### Data on crystals that contain manganese: degree of spin polarisation near the Fermi level, volume per atom and net spin moment per atom

The degree of spin polarisation near the Fermi level, volume per atom and net spin moment per atom of the 11 crystals that contain manganese in the following table are calculated values, obtained with PBE as implemented in VASP 6.6.1.

| crystal | degree of spin polarisation (%) | volume per atom (Å³) | net moment per atom (μB) |
|---|---|---|---|
| MnNi2Ge2 (Cmcm) | 6.37 | 14.2 | 0.7 |
| MnAu4 (I4/m) | 9.65 | 17.3 | 0.8 |
| MnAlPtSn (F-43m) | 27.26 | 17.5 | 0.9 |
| MnCoNi3Pd3 (Pmm2) | 70.34 | 13.0 | 1.1 |
| MnFeNi3Pd3 (Amm2) | 49.59 | 13.1 | 1.2 |
| Mn2AsP (P-6m2) | 31.01 | 14.4 | 1.2 |
| MnNi2Pt (P2/m) | 36.46 | 12.9 | 1.3 |
| Mn3Al3Rh2 (P-6m2) | 19.77 | 15.3 | 1.3 |
| MnAgP (P-62m) | 29.29 | 16.4 | 1.4 |
| Mn2FeNi4Pt (P4mm) | 34.49 | 12.4 | 1.6 |
| Mn2ZnCu (P4/mmm) | 58.56 | 13.5 | 1.7 |

- The volume per atom is largest for MnAlPtSn, at 17.5 Å³, and smallest for Mn2FeNi4Pt, at 12.4 Å³.
- There is a general tendency for the degree of spin polarisation near the Fermi level to be lower in crystals whose volume per atom is larger.
- MnAlPtSn and MnNi2Ge2 go against this: MnAlPtSn has the larger volume per atom of the two (17.5 Å³ against 14.2 Å³), yet its degree of spin polarisation near the Fermi level is higher (27.26 % against 6.37 %).
- MnCoNi3Pd3 and MnNi2Pt nearly match in volume per atom, at 13.0 Å³ and 12.9 Å³, but not in degree of spin polarisation near the Fermi level, where they give 70.34 % and 36.46 %.

The densities here are likely slightly too low, as PBE usually gives volumes slightly larger than measured.